The shear modulus and Debye temperature of crystals that contain zinc

Below you will find 13 crystals that contain zinc. Their shear modulus and Debye temperature were calculated with SevenNet-0, and SevenNet 0.13.0 was the program used. Unlike the other columns, the mean atomic mass comes from the formula alone, not from the calculations.

| crystal | structure | mean atomic mass (u) | shear modulus (GPa) | elastic Debye temperature (K) |
|---|---|---|---|---|
| ZnInNiSb | P3m1 | 90 | 13.2 | 164.7 |
| ZnAg2GeSe2S2 | Fmm2 | 72 | 13.2 | 189.4 |
| TaZnO3 | cubic perovskite | 59 | 56.9 | 391.3 |
| Zn2TeSe | Pmn2_1 | 84 | 16.3 | 196.9 |
| Zn2In2O5 | P6_3/mmc | 49 | 40.6 | 365.9 |
| Sc3Zn2AlO8 | R-3m | 30 | 68.1 | 585.2 |
| Zn4Te3Se | Pm-3m | 90 | 20.5 | 207.9 |
| Zn3Cd6HgTe8Se2 | C2 | 112 | 10.5 | 142.4 |
| Zn2GaNO2 | Cmc2_1 | 41 | 50.3 | 435.8 |
| Zn2Co3Ni3C2 | R-3m | 51 | 57.9 | 412.4 |
| MgZnO2 | P-4m2 | 30 | 42.5 | 466.2 |
| Zn2CuO3 | P3m1 | 40 | 27.9 | 332.4 |
| MgZn3Cd2O6 | Cm | 45 | 31.7 | 338.2 |

Next, compare Debye temperature and shear modulus. In this table, a higher Debye temperature usually goes along with a higher shear modulus. Exceptions do occur, such as MgZnO2 compared with TaZnO3. With 466.2 K against 391.3 K, MgZnO2 has the higher Debye temperature, but its shear modulus (42.5 GPa) is lower than that of TaZnO3 (56.9 GPa).

Here is another way to group the data. Taking only the 4 crystals that contain selenium, the mean Debye temperature is 184.2 K. All the others give 388.0 K. The highest Debye temperature belongs to Sc3Zn2AlO8, at 585.2 K. At the other end sits Zn3Cd6HgTe8Se2, whose Debye temperature of 142.4 K is the lowest in the table.